This covers 7 crystals of space group P-62m that contain molybdenum. For each one the table gives lattice parameter a, elastic constant C44 and elastic constant C12, calculated with PET-OMAD-S in UPET.

```
crystal  a (Å)  C44 (GPa)  C12 (GPa)
TaMoSi    6.88     130.31     144.55
Rh5Mo     4.68     122.99     200.01
NbMoSi    6.89     119.43     137.53
HfMoSi    7.00     110.15     118.23
PdMoGe    6.32      96.87     155.76
Pt5Mo     4.78      59.35     228.33
Pd5Mo     4.75      56.91     177.91
```

Lattice parameter a and elastic constant C12 tend to go opposite ways. Where the lattice parameter a is larger, the elastic constant C12 is usually lower. Rh5Mo and Pt5Mo are a counterexample. With 4.78 Å against 4.68 Å, Pt5Mo has the larger lattice parameter a. But its elastic constant C12 is higher: 228.33 GPa, against 200.01 GPa for Rh5Mo. HfMoSi has the largest lattice parameter a, at 7.00 Å. Rh5Mo has the smallest, at 4.68 Å.